The table below lists densities of states near the Fermi level for 9 crystals that contain titanium, calculated with revPBE in SIESTA. The structures had been relaxed with PBEsol beforehand. Mean atomic mass is fixed by composition and is listed for reference, not as a result.

| crystal | structure | DOS within 0.2 eV of the Fermi level (states/eV per atom) | mean atomic mass (u) |
|---|---|---|---|
| TiNbGe2 | Cmmm | 0.513 | 71.51 |
| HfTiCN | R3m | 0.283 | 63.09 |
| ZrHfTiN3 | Imm2 | 0.372 | 59.93 |
| CaTiAsCl | Pmm2 | 0.523 | 49.58 |
| TiSiGe | C2/c | 0.359 | 49.53 |
| Ti2NiSi | I-4m2 | 0.955 | 45.63 |
| ZrTiN2 | P-6m2 | 0.273 | 41.78 |
| Ti2N | I4_1/amd | 0.415 | 36.58 |
| TiCuN2 | P6_3/mmc | 0.713 | 34.86 |

I see no consistent connection between density of states near the Fermi level and mean atomic mass in these data.